We calculated the minimum direct gaps of 10 crystals that contain lead with PBE0, using VASP, and collected the results in the table below. Before the calculations, each structure was relaxed with PBE. The mean atomic mass comes straight from the formula, not from the calculations.

| crystal | minimum direct gap (eV) | mean atomic mass (u) |
|---|---|---|
| HgPbSeS (P3m1) | 1.5 | 130 |
| SnPbTe2 (R-3m) | 1.3 | 145 |
| Ti2GePbO6 (I4mm) | 4.7 | 47 |
| PbTiO3 (I4/mcm) | 3.7 | 61 |
| PbF2 (fluorite) | 6.7 | 82 |
| ScTaPb2S6 (C2/m) | 2.2 | 83 |
| Mg2Pb2TeSe3 (P3m1) | 3.0 | 103 |
| PbTiO3 (I4/m) | 4.4 | 61 |
| ZrTi2Pb3O9 (Pmm2) | 4.5 | 64 |
| YTaPb2S6 (C2/m) | 2.2 | 88 |

Ordering the crystals by rising minimum direct gap puts them roughly in order of falling mean atomic mass. Compare PbF2 and PbTiO3 (I4/mcm). The minimum direct gap is 6.7 eV for PbF2 and 3.7 eV for PbTiO3 (I4/mcm), so PbF2 has the larger minimum direct gap. Still, its mean atomic mass of 82 u is higher than the 61 u of PbTiO3 (I4/mcm). PbF2 has the largest minimum direct gap in the table, at 6.7 eV. SnPbTe2 has the smallest minimum direct gap, at 1.3 eV. The mean minimum direct gap is 2.0 eV among the 3 crystals that contain sulfur and 4.0 eV among the others.